### Calculated Fermi velocity and density of states near the Fermi level of crystals of two elements

The table below lists the Fermi velocity and density of states near the Fermi level of 7 crystals of two elements, calculated with BLYP in Quantum ESPRESSO. The structures entering these calculations had been optimized with PBE.

```
crystal	structure	mean Fermi velocity (×10⁵ m/s)	DOS within 0.2 eV of the Fermi level (states/eV per atom)
TiN	rock salt	6.780	0.439
Ni2H	R-3m	2.146	1.146
CrCo3	R-3m	2.659	1.422
CrNi3	R-3m	2.398	1.542
TiAl	WC type	2.788	1.299
SnP	I4mm	12.880	0.263
CdAs	rock salt	8.496	0.609
```

As a rule, though not without exceptions, crystals whose density of states near the Fermi level is higher have a lower Fermi velocity. One departure from the trend involves CrCo3 and Ni2H: CrCo3 has the higher density of states near the Fermi level of the two (1.422 states/eV per atom versus 1.146 states/eV per atom) but the higher Fermi velocity (2.659 ×10⁵ m/s versus 2.146 ×10⁵ m/s). The highest Fermi velocity in the table is that of SnP, at 12.880 ×10⁵ m/s, whereas Ni2H, at 2.146 ×10⁵ m/s, has the lowest.